The table lists the calculated minimum optical phonon frequencies of 10 crystals that contain rubidium, obtained with PBEsol in GPAW. The mean atomic mass is not a calculated result but follows from the chemical formula.

| crystal | mean atomic mass (u) | min. optical phonon at Γ (cm⁻¹) |
|---|---|---|
| RbKSn2O3 (R-3m) | 59 | −51.9 |
| RbPbBr3 (cubic perovskite) | 106 | −33.5 |
| Rb5PI2 (P4/mmm) | 89 | −30.9 |
| Rb3I2Br (P4/mmm) | 98 | 27.3 |
| Rb4PdPtC4 (P-3m1) | 69 | 36.5 |
| RbYSO (Pmm2) | 56 | 43.4 |
| RbAgI2 (P-3m1) | 112 | 49.4 |
| Rb2CaHfSe4 (C2/m) | 88 | 52.5 |
| RbAgCl2 (P-3m1) | 66 | 54.7 |
| RbAgBr2 (P-3m1) | 88 | 54.7 |

Crystals that contain silver, 3 in number, average a minimum optical phonon frequency of 52.9 cm⁻¹, the others 6.2 cm⁻¹. Across the table, mean atomic mass does not follow minimum optical phonon frequency in any evident way.

Imaginary phonon frequencies are listed in the table as negative values. Their presence shows that the structure is unstable in the given form.